The densities of states near the Fermi level tabulated here were calculated for 9 crystals that contain nickel. The calculations used PBE and were run in SIESTA 5.4.2. Note on method: the structures were relaxed with PBEsol ahead of, and independently of, the calculations reported here. The mean atomic mass listed here requires no calculation beyond averaging the atomic masses in the formula.

| crystal | structure | mean atomic mass (u) | DOS within 0.2 eV of the Fermi level (states/eV per atom) |
|---|---|---|---|
| FeCoNi | I4mm | 57.82 | 1.064 |
| MnCo4Ni3 | P-4m2 | 58.34 | 0.886 |
| CoNiCu | I4mm | 60.39 | 0.844 |
| FeCo4Ni3 | P-4m2 | 58.46 | 0.813 |
| NiWSi4 | F222 | 59.15 | 0.686 |
| CoNiCu2 | P3m1 | 61.18 | 0.655 |
| Ni2CuSn | Ama2 | 74.91 | 0.591 |
| Ni3Pt2RuSi3 | Amm2 | 83.51 | 0.461 |
| NiGe | Pnma | 65.66 | 0.300 |

In terms of density of states near the Fermi level, FeCoNi (1.064 states/eV per atom) and NiGe (0.300 states/eV per atom) mark the two ends of the range. There is a general tendency for the density of states near the Fermi level to be lower where the mean atomic mass is higher, although the pattern is not strict. CoNiCu and FeCo4Ni3 illustrate an exception: the mean atomic mass of CoNiCu (60.39 u) is higher than that of FeCo4Ni3 (58.46 u), but the density of states near the Fermi level of CoNiCu (0.844 states/eV per atom) is higher than that of FeCo4Ni3 (0.813 states/eV per atom). A mean density of states near the Fermi level of 0.852 states/eV per atom is found for the 5 crystals that contain cobalt, and one of 0.510 states/eV per atom for those that do not.